Calculated values only: distance to the site's neighbours and gap between filled and empty levels of 10 point defects in crystals that contain oxygen, obtained with the unnamed code at the r2SCAN+D3(BJ)-ATM level.

| crystal | crystal structure | defect | mean distance to neighbours (Å) | gap between filled and empty levels (eV) |
|---|---|---|---|---|
| YAlO3 | Pnma | Ga-doped, cell of 40 atoms | 1.961 | 6.318 |
| CaMoO4 | I4_1/a | W-doped, cell of 48 atoms | 1.787 | 3.830 |
| SrTiO3 | cubic perovskite | Ge-doped, cell of 40 atoms | 1.907 | 2.328 |
| TaVO5 | P2_1/m | 5% N | 1.662 | 0.565 |
| MgSiO3 | Cmcm | B-doped, cell of 60 atoms | 1.953 | 0.459 |
| Mg3Nb6O11 | P-3m1 | Mo-doped, cell of 40 atoms | 2.131 | 0.185 |
| Ca3SnO | Pm-3m | 25% Bi | 3.428 | 0.000 |
| Ba3BPO3 | P6_3/mmc | Ge-doped, cell of 48 atoms | 3.474 | 0.000 |
| La3SbO3 | C2/m | 16.7% Ge | 3.783 | 0.000 |
| BaZrO3 | cubic perovskite | Br-doped, cell of 40 atoms | 2.514 | 0.000 |

In general, the distance to the site's neighbours falls as the gap between filled and empty levels rises, with a few departures. Compare Ga-doped YAlO3 with TaVO5 with 5% N. The gap between filled and empty levels of Ga-doped YAlO3 is 6.318 eV, that of TaVO5 with 5% N 0.565 eV, and yet the distance to the site's neighbours of Ga-doped YAlO3 (1.961 Å) is larger than that of TaVO5 with 5% N (1.662 Å).